# Calculated maximum atomic spin moment and density of states near the Fermi level for films with (100) faces

This table covers 13 films with (100) faces. For each, the maximum atomic spin moment and density of states near the Fermi level were computed with LDA. FLEUR MaX-R8.1 was used. Relaxation of the structures was done beforehand, with PBEsol.

| crystal | crystal structure | film | max. spin moment of an atom (μB) | DOS within 0.2 eV of the Fermi level (states/eV per atom) |
|---|---|---|---|---|
| EuRh2As2(100) | I4/mmm | 4.0 Å | 6.646 | 1.5 |
| SmRuSi(100) | P4/nmm | 4.2 Å | 5.637 | 5.1 |
| MnCoGe2(100) | C2/m | 5.5 Å | 2.917 | 0.8 |
| FeCo(100) | Cmmm | 8.3 Å | 2.769 | 1.1 |
| FeCo2Ni3(100) | C2/m | 8.0 Å | 2.712 | 1.2 |
| Fe3Co(100) | Pmma | 7.9 Å | 2.630 | 1.0 |
| MnAlGe(100) | P4/nmm | 9.6 Å | 2.275 | 0.6 |
| CoPd(100) | – | 8 Å, Pd at the surface | 2.000 | 1.1 |
| Co3Pd2Ir(100) | – | 8 Å, Ir at the surface | 1.898 | 1.4 |
| CoNiCu(100) | C2/m | 18.3 Å | 1.634 | 1.1 |
| AlCo2Pt(100) | I4/mmm | 9.1 Å | 1.320 | 1.3 |
| NiPdPt3(100) | – | 8 Å, Ni at the surface | 0.516 | 1.9 |
| PaPbSb(100) | – | 9 Å, Pb at the surface | 0.000 | 2.1 |

No clear tendency links the density of states near the Fermi level to the maximum atomic spin moment in these data. The density of states near the Fermi level ranges from 0.6 states/eV per atom for MnAlGe(100) to 5.1 states/eV per atom for SmRuSi(100).